For 6 crystals that contain mercury, the minimum direct gap, density and formation energy were calculated at the PBE level using Quantum ESPRESSO 7.5. The results are collected in the following table.

```
crystal           minimum direct gap (eV)  density (g/cm³)  formation energy (eV/atom)
GaInHgTe4 (I-4)                       0.6            5.939                       -0.29
NaHgAsS3 (Cc)                         1.8            4.394                       -0.43
K2Hg3Ge2S8 (C2)                       2.0            4.279                       -0.55
ZnHgSnTe3 (P3m1)                      0.4            5.728                       -0.19
Mg2Hg3SeS4 (R3m)                      0.3            5.452                       -0.62
HgPbSe2 (I4/mcm)                      0.2            8.975                       -0.23
```

The highest density in the table belongs to HgPbSe2, with 8.975 g/cm³. The lowest belongs to K2Hg3Ge2S8, with 4.279 g/cm³. As a rule, though not without exception, a crystal with a higher density has a smaller minimum direct gap. An exception: GaInHgTe4 has a higher density than Mg2Hg3SeS4 (5.939 g/cm³ and 5.452 g/cm³), but the minimum direct gap of GaInHgTe4, 0.6 eV, is larger than that of Mg2Hg3SeS4, 0.3 eV.